### Crystals that contain magnesium: minimum direct gap and elastic constant C13

The table lists the minimum direct gap and elastic constant C13 of 8 crystals that contain magnesium, calculated with PBEsol+D3 in SIESTA 5.4.2.

| crystal | structure | minimum direct gap (eV) | C13 (GPa) |
|---|---|---|---|
| Mg3H4O5 | P-3m1 | 4.268 | 20.69 |
| MgBe2As2 | P-3m1 | 2.562 | 24.14 |
| MgTe | wurtzite | 2.567 | 29.36 |
| MgCdTe2 | R3m | 1.482 | 30.22 |
| Mg2HgTe2Se | I-4m2 | 0.996 | 39.16 |
| MgBe2P2 | P-3m1 | 2.692 | 43.81 |
| MgCdS2 | R3m | 2.027 | 45.58 |
| MgBe2N2 | P-3m1 | 5.266 | 79.01 |

Of all entries, MgBe2N2 has the highest elastic constant C13 (79.01 GPa) and Mg3H4O5 the lowest (20.69 GPa). The minimum direct gap does not follow the elastic constant C13 in any clear way here.